Results for point defects in crystals that contain aluminium: outward shift of the neighbours and maximum shift of a host atom

For 9 point defects in crystals that contain aluminium, the outward shift of the neighbours and maximum shift of a host atom were calculated with PBEsol using the unnamed code, and the results are given below.

```
crystal,crystal structure,defect,mean outward shift of neighbours (Å),max. shift of a host atom (Å)
TaNbAl6,Cmmm,"Al vacancy (site 1 of 3), cell of 31 atoms",-0.03,0.061
AlGaInSb2P,C222_1,"Ga vacancy, cell of 23 atoms",-0.39,0.421
GaAlAs2,I-42d,"Ga-on-Al antisite, cell of 40 atoms",0.00,0.003
ScAl,R-3m,"Sc-on-Al antisite, +4.5% biaxial strain in the (111) plane, cell of 32 atoms",0.06,0.124
Al3Pt2,P-3m1,"Al vacancy (11-fold site), −0.8% biaxial strain in the (0001) plane, cell of 44 atoms",-0.04,0.174
AlGa5P3N3,P3m1,"Ga vacancy (site 3 of 5), cell of 47 atoms",0.10,0.280
SrAl2,cubic Laves,"Sr vacancy, cell of 47 atoms",-0.02,0.179
Ti5Al2C3,R-3m,"Ti vacancy (site 1 of 3), cell of 39 atoms",0.08,0.079
Al4GaSb5,Imm2,"Sb-on-Ga antisite, cell of 50 atoms",0.28,0.293
```

The maximum shift of a host atom showed no clear dependence on outward shift of the neighbours across the table. Of all entries, the outward shift of the neighbours of the Sb-on-Ga antisite in Al4GaSb5 was largest (0.28 Å), and that of the Ga vacancy in AlGaInSb2P was smallest (-0.39 Å).